The table lists formation energy, minimum direct gap, mean nearest-neighbour distance and density for 16 crystals that contain sulfur. All values were calculated with LDA in SIESTA.

| crystal | structure | formation energy (eV/atom) | minimum direct gap (eV) | mean nearest-neighbour distance (Å) | density (g/cm³) |
|---|---|---|---|---|---|
| W2TeS3 | C2/m | −0.783 | 1.28 | 2.444 | 8.7 |
| Pb2SeS | R-3m | −0.632 | 0.19 | 2.970 | 8.2 |
| GaInTeS | Pmn2_1 | −0.433 | 0.96 | 2.590 | 5.9 |
| Cd6Se5S | P3m1 | −0.508 | 0.65 | 2.565 | 5.8 |
| InS | Pnnm | −0.687 | 1.35 | 2.523 | 5.5 |
| GaAgSeS | Cc | −0.485 | 0.68 | 2.361 | 5.4 |
| In2SeS | P-3m1 | −0.567 | 0.46 | 2.584 | 5.2 |
| ZnS | NiAs type | −0.669 | 2.04 | 2.508 | 5.1 |
| Zn5TeSe2S2 | R3m | −0.588 | 0.35 | 2.386 | 5.1 |
| Sn2SeS3 | Pmn2_1 | −0.512 | 0.45 | 2.608 | 5.1 |
| Zn2Cd4SeS5 | P3m1 | −0.698 | 0.76 | 2.424 | 5.0 |
| Mg2GaAuS4 | I-42m | −0.993 | 1.63 | 2.343 | 4.3 |
| Sc2Ge2S5 | P-3m1 | −1.329 | 0.79 | 2.561 | 3.7 |
| CaSO4 | P6_222 | −2.645 | 6.09 | 1.627 | 2.7 |
| LiMg2GaS4 | I-42m | −1.345 | 3.18 | 2.337 | 2.5 |
| MgS | P6_3mc | −1.525 | 3.35 | 2.440 | 2.1 |

At the top of the range in minimum direct gap stands CaSO4 with 6.09 eV. At the bottom stands Pb2SeS with 0.19 eV. As a rule, the entries with a higher formation energy are those with a smaller minimum direct gap.

The trend does not hold for GaInTeS and Pb2SeS. Although the formation energy of GaInTeS is higher (−0.433 eV/atom versus −0.632 eV/atom), its minimum direct gap is larger (0.96 eV versus 0.19 eV). The 7 crystals that contain selenium have a mean minimum direct gap of 0.51 eV, the others one of 2.30 eV. Sc2Ge2S5 and LiMg2GaS4 have nearly the same formation energy, −1.329 eV/atom and −1.345 eV/atom, but clearly different minimum direct gaps, 0.79 eV and 3.18 eV.